This table gathers 15 crystals that contain aluminium and gives the Young's modulus and elastic constant C11 of each, as vdW-DF-cx predicts them in SIESTA.

```
crystal        structure  Young's modulus (GPa)  C11 (GPa)
Sc2AlInN4         P4/mmm                    333      406.2
AlN             wurtzite                    299      374.5
AlCo           CsCl type                    278      278.5
Sc2AlN3            I-4m2                    142      264.9
LiZrAlPd           F-43m                    178      179.4
YAl3          Cu3Au type                    151      160.2
CaAl2             P6/mmm                     99      138.0
Al3CuP2Se2         P-4m2                     87      131.1
AlGa2As3           I-4m2                    100      127.9
Al2SbAs            P-4m2                     82      110.2
AlGa2Sb3           I-4m2                     74       95.7
AlCdSbSe             R3m                     56       83.5
CaAl2S4           spinel                     36       76.4
AlTlSb2            P-4m2                     51       72.6
LiMgAl      half-Heusler                     16       39.5
```

Where the Young's modulus is higher, the elastic constant C11 tends to be higher too. Compare LiZrAlPd with Sc2AlN3. The Young's modulus is higher for LiZrAlPd, 178 GPa against 142 GPa, and still the elastic constant C11 of LiZrAlPd is lower: 179.4 GPa against 264.9 GPa.